## Mean nearest-neighbour distance, density of states near the Fermi level and density of crystals of space group P-3m1

None of the values below were measured. The mean nearest-neighbour distance, density of states near the Fermi level and density of these 8 crystals of space group P-3m1 were calculated with WC in Quantum ESPRESSO 7.5. The column for mean atomic mass is the exception here: it is read off the formula, not computed.

```
crystal,mean nearest-neighbour distance (Å),DOS within 0.2 eV of the Fermi level (states/eV per atom),mean atomic mass (u),density (g/cm³)
VMoN2,2.0828,0.469,44,7.93
NiCu2Ag,2.5073,0.533,73,9.69
Cd3SeO2,2.4621,0.140,75,7.81
CoAuAs2,2.4630,0.670,101,10.24
YAl2Si2,2.5879,0.326,40,3.34
CaAl2Si2,2.6071,0.146,30,2.40
In3Ni2,2.6163,0.340,92,8.85
Mg2CdSb2,2.8907,0.183,81,5.11
```

CoAuAs2 tops the list for density of states near the Fermi level with 0.670 states/eV per atom, while Cd3SeO2 comes last with 0.140 states/eV per atom. By and large, the higher the density of states near the Fermi level, the higher the density. Not every pair fits. With a density of states near the Fermi level of 0.326 states/eV per atom, YAl2Si2 is ahead of Cd3SeO2 at 0.140 states/eV per atom, but its density of 3.34 g/cm³ is lower than the 7.81 g/cm³ of Cd3SeO2.